In the table below are the minimum direct gaps of 8 crystals of three elements. These values were not taken from elsewhere but calculated by us with PW91 in VASP. The geometries entering these calculations come from an earlier relaxation with PBEsol. No calculation stands behind the mean atomic mass, which we obtained from the formula of each crystal.

| crystal | mean atomic mass (u) | minimum direct gap (eV) |
|---|---|---|
| GaAlP2 (R3m) | 39.7 | 1.87 |
| CsGaTe2 (C2/c) | 114.5 | 1.47 |
| YTaO4 (P2/c) | 55.6 | 4.43 |
| CaIn2P2 (P6_3/mmc) | 66.3 | 0.70 |
| HfTiO4 (I-4m2) | 48.4 | 2.51 |
| SiGe3O8 (C2/m) | 31.2 | 2.35 |
| HfWO5 (I4mm) | 63.2 | 1.58 |
| Li8HfO6 (R-3) | 22.0 | 5.76 |

- There is a general tendency for the minimum direct gap to be smaller where the mean atomic mass is higher, even if not every crystal follows it.
- This tendency does not hold everywhere. YTaO4 has a higher mean atomic mass than GaAlP2 (55.6 u against 39.7 u), yet its minimum direct gap of 4.43 eV is larger than the 1.87 eV of GaAlP2.
- The minimum direct gap ranges from 0.70 eV for CaIn2P2 up to 5.76 eV for Li8HfO6.
- For the rest of the table the mean minimum direct gap is 1.35 eV, whereas for the 5 crystals that contain oxygen it is 3.33 eV.